**Mean nearest-neighbour distance and band gap for films that contain gallium**

For 18 films that contain gallium, VASP calculations at the PBE level give the mean nearest-neighbour distance and band gap shown below.

```
crystal               crystal structure                     film  mean nearest-neighbour distance (Å)  band gap (eV)
Ga2In3Sb2As3(11-20)                 R3m                    6.6 Å                                 2.62          0.420
GaIn2Sb2As(010)                    Imm2                   13.5 Å                                 2.67          0.000
AlGaCd(001)                           –   9 Å, Cd at the surface                                 2.86          0.000
ZnGa2Au3(001)                         –  10 Å, Zn at the surface                                 2.62          0.000
AlGa4P5(100)                        I-4                    4.4 Å                                 2.35          0.000
ScGaO3(11-20)                       R3c                    7.8 Å                                 1.94          2.694
LaGa2Bi3(001)                         –  10 Å, Ga at the surface                                 3.17          0.000
Al3Ga3Sb3As2P(10-10)               P31m                    6.3 Å                                 2.50          0.408
Al2Ga3As5(11-20)                    R3m                    8.1 Å                                 2.47          1.104
AlGa2In2P5(11-20)                   R3m                    4.0 Å                                 2.37          1.958
Al2Ga2SiO8(001)                    C2/m                   15.0 Å                                 1.82          1.662
Al2Ga3As3P2(100)                   Imm2                    6.0 Å                                 2.40          0.420
GaCuSe2(110)                      I-42d                    6.0 Å                                 2.39          0.775
Al3Ga2InSb6(10-10)                 P31m                   13.3 Å                                 2.69          0.786
AlGaPN(11-20)                       R3m                    5.3 Å                                 1.99          0.659
Al3GaIn2N6(10-10)                  P31m                    9.9 Å                                 1.92          1.263
GaIn2N3(100)                      I-4m2                    3.4 Å                                 1.97          0.893
Al3Ga2As5(100)                    I-4m2                    6.1 Å                                 2.47          0.333
```

The largest mean nearest-neighbour distance belongs to LaGa2Bi3(001) (3.17 Å), the smallest to Al2Ga2SiO8(001) (1.82 Å). A larger mean nearest-neighbour distance tends to go with a smaller band gap. Against this tendency, the mean nearest-neighbour distance of Al3Ga2InSb6(10-10) exceeds that of AlGa4P5(100) (2.69 Å against 2.35 Å), while its band gap is larger: 0.786 eV against 0.000 eV. The mean nearest-neighbour distance of ScGaO3(11-20) (1.94 Å) is close to that of GaIn2N3(100) (1.97 Å). Their band gaps, 2.694 eV and 0.893 eV, are not.